Listed here are 12 crystals of space group P3m1 with their density of states near the Fermi level and density. These are calculated values, obtained with PBEsol in VASP, not measurements.

| crystal | DOS within 0.2 eV of the Fermi level (states/eV per atom) | density (g/cm³) |
|---|---|---|
| MgCoAsCl | 0.767 | 3.947 |
| GaInAsP3 | 0.139 | 4.356 |
| Ti4Ge2SnC3 | 0.538 | 5.018 |
| Ga3Sb2As | 0.035 | 5.489 |
| CdCu2HgS4 | 0.530 | 5.737 |
| Al4Ni2Ru2Mo | 0.720 | 6.290 |
| TiNb | 1.406 | 6.765 |
| Co8NiMo | 0.991 | 9.512 |
| Tl2CO | 0.211 | 9.945 |
| ZrTa3Al2C2 | 0.341 | 10.027 |
| In2NiAgAu | 0.476 | 10.611 |
| NiPt2Rh | 1.687 | 16.642 |

The density ranges from 3.947 g/cm³ for MgCoAsCl to 16.642 g/cm³ for NiPt2Rh. No clear connection between the density and the density of states near the Fermi level can be seen in these data. A mean density of 10.764 g/cm³ is found for the 4 crystals that contain nickel, against 6.410 g/cm³ for all other crystals in the table.